Films with (110) faces: surface energy, net spin moment per atom and mean nearest-neighbour distance

We now look at 8 films with (110) faces. Their surface energy, net spin moment per atom and mean nearest-neighbour distance, as given below, come from PBEsol calculations carried out in the unnamed plane-wave code.

```
crystal	crystal structure	film	surface energy (J/m²)	net moment per atom (μB)	mean nearest-neighbour distance (Å)
Al2CoCu(110)	P4/mmm	4.0 Å	1.85	0.147	2.47
Ba2FeBiO6(110)	Fm-3m	8.7 Å	0.84	0.367	2.09
NiPd(110)	P4/mmm	11.3 Å	2.09	0.567	2.55
AlFe(110)	CsCl type	8.3 Å	2.26	0.676	2.47
CoNiPd2(110)	Pmm2	4.3 Å	1.84	0.820	2.44
Mn2As2O7(110)	C2/m	10.4 Å	0.42	0.909	1.77
FeCo2Pt(110)	Pmmm	8.4 Å	2.17	1.645	2.46
EuO(110)	rock salt	3.5 Å	0.91	3.467	2.22
```

Crystals with a larger mean nearest-neighbour distance mostly have a higher surface energy as well, although this is a tendency rather than a strict rule. An exception appears with Al2CoCu(110) and FeCo2Pt(110). The surface energy of Al2CoCu(110) is lower (1.85 J/m², against 2.17 J/m² for FeCo2Pt(110)), even though Al2CoCu(110) has the larger mean nearest-neighbour distance (2.47 Å, against 2.46 Å). Among these crystals, AlFe(110) has the highest surface energy, at 2.26 J/m², and Mn2As2O7(110) the lowest surface energy, at 0.42 J/m².